Net spin moment per atom, degree of spin polarisation near the Fermi level and density of states near the Fermi level of crystals of space group I4/mmm

The table below covers 6 crystals of space group I4/mmm. The net spin moment per atom, degree of spin polarisation near the Fermi level and density of states near the Fermi level in it were calculated with r2SCAN, using the unnamed code. You get the mean atomic mass straight from the formula, so it isn't a calculated result.

| crystal | mean atomic mass (u) | net moment per atom (μB) | degree of spin polarisation (%) | DOS within 0.2 eV of the Fermi level (states/eV per atom) |
|---|---|---|---|---|
| VPb2O4 | 75.62 | 0.1 | 100 | 0.23 |
| Sr2VO4 | 41.45 | 0.1 | 97 | 0.28 |
| Zr2VN3 | 45.90 | 0.4 | 32 | 0.32 |
| FeNi2 | 57.74 | 1.4 | 57 | 0.63 |
| VAl2 | 34.97 | 0.3 | 24 | 0.67 |
| HoOs2Sn2 | 156.56 | 0.8 | 43 | 1.16 |

There's a tendency here in the other direction. Where the degree of spin polarisation near the Fermi level is higher, the density of states near the Fermi level is usually lower. Against the trend, FeNi2 has a higher degree of spin polarisation near the Fermi level than Zr2VN3, 57 % against 32 %, and a density of states near the Fermi level that is higher, 0.63 states/eV per atom against 0.32 states/eV per atom. The density of states near the Fermi level spans from 0.23 states/eV per atom for VPb2O4 up to 1.16 states/eV per atom for HoOs2Sn2.